# Calculated ionisation energy and minimum direct gap of films that contain rubidium

This table collects the calculated ionisation energy and minimum direct gap of 9 films that contain rubidium. CP2K serves for all calculations, which use PBE. Before computing these values, we optimize the structures with PBEsol.

| crystal | crystal structure | film | ionisation energy (eV) | minimum direct gap (eV) |
|---|---|---|---|---|
| RbLiF2(001) | C2/c | 7.7 Å | 6.007 | 5.18 |
| RbCl(001) | rock salt | 6.5 Å | 5.955 | 4.79 |
| CsRbCl2(10-10) | P-3m1 | 12.0 Å | 6.245 | 4.59 |
| RbK5Cl6(010) | C2/m | 20.0 Å | 5.828 | 4.40 |
| Rb2K3Cl5(010) | C2/m | 10.7 Å | 5.492 | 4.34 |
| Rb2CdCl4(100) | I4/mmm | 10.4 Å | 6.298 | 3.70 |
| Rb4HCl3(110) | P4/mmm | 12.9 Å | 3.951 | 3.25 |
| Cs3RbI2Br2(10-10) | R-3m | 7.4 Å | 4.517 | 2.67 |
| RbMo3Te3(0001) | P6_3/m | 9.1 Å | 4.261 | 0.20 |

With 5.18 eV, RbLiF2(001) reaches the largest minimum direct gap of the set. RbMo3Te3(0001) marks the other end with 0.20 eV. A larger minimum direct gap mostly goes with a higher ionisation energy in this set. RbCl(001) and Rb2CdCl4(100) illustrate a departure: the minimum direct gap is 4.79 eV for RbCl(001) and 3.70 eV for Rb2CdCl4(100), but the ionisation energy of RbCl(001) (5.955 eV) is lower than that of Rb2CdCl4(100) (6.298 eV).